Calculated maximum atomic spin moments of crystals that contain tantalum

The table lists the maximum atomic spin moments of 17 crystals that contain tantalum, calculated with PBEsol in Quantum ESPRESSO 7.5. Unlike the other columns, the mean atomic mass is not a result of the calculations but of the formula.

```
crystal        structure  mean atomic mass (u)  max. spin moment of an atom (μB)
Ta2MnCrW2           C2/m                139.42                               0.6
TaCo2        cubic Laves                 99.61                               0.4
TaRuPb2O6           Pmm2                 79.24                               0.6
TaRuPb2O6         P4/mmm                 79.24                               0.6
Ta2Nb2CrN5          C2/m                 66.97                               2.1
TaCrN2            P4/mmm                 65.24                               2.1
TaMnB2              Amm2                 64.38                               1.7
TaMn6Al3As3        P-6m2                 62.79                               1.9
Ta2CoO6             C2/m                 57.43                               2.4
Ta2NbVO8              Pm                 52.81                               1.5
Zr4TaV3C4N4         P3m1                 50.17                               0.2
Ti2TaVS8            Cmm2                 48.68                               0.7
TaNbCoO6              Cm                 47.64                               2.4
TaNbMnO6          P4_2nm                 47.20                               3.9
TiTaNb2O8           Pmmm                 45.22                               0.1
Ti2TaNbO8           C2/m                 41.47                               0.2
Ti2TaVO8            Pmm2                 37.97                               1.0
```

The mean atomic mass does not follow the maximum atomic spin moment in any clear way. Of all entries, TaNbMnO6 has the largest maximum atomic spin moment and TiTaNb2O8 the smallest: 3.9 μB and 0.1 μB.